Calculated minimum direct gaps of crystals of space group P6_3mc that contain sulfur

The values in the table were not taken from experiment but calculated with HSE06@PBE in GPAW 26.7.0: they gave the minimum direct gaps of 10 crystals of space group P6_3mc that contain sulfur. The structures used here had first been relaxed with a different method, PBE. Only the mean atomic mass was independent of the calculations, being fixed by the formula of each crystal.

| crystal | mean atomic mass (u) | minimum direct gap (eV) |
|---|---|---|
| MgS | 28.18 | 4.377 |
| CdHSCl | 45.23 | 3.533 |
| ZnS | 48.72 | 3.170 |
| MgCd2S3 | 57.55 | 2.496 |
| Zn2SeS | 60.45 | 2.375 |
| CdZnS2 | 60.48 | 2.258 |
| Mg2HgS3 | 57.56 | 2.028 |
| Be2HgS3 | 52.47 | 2.003 |
| CdS | 72.23 | 1.939 |
| Cd2HgS3 | 86.93 | 1.239 |

When the crystals were compared by mean atomic mass and by minimum direct gap, a higher mean atomic mass was mostly matched by a smaller minimum direct gap. One exception was Zn2SeS. Its mean atomic mass of 60.45 u was higher than the 52.47 u of Be2HgS3, but its minimum direct gap of 2.375 eV was larger than the 2.003 eV of Be2HgS3. In this set, the minimum direct gap ranged from 1.239 eV for Cd2HgS3 to 4.377 eV for MgS. We split the table into the 3 crystals that contain mercury and the others. The mean minimum direct gap was 1.757 eV for the first group and 2.878 eV for the second.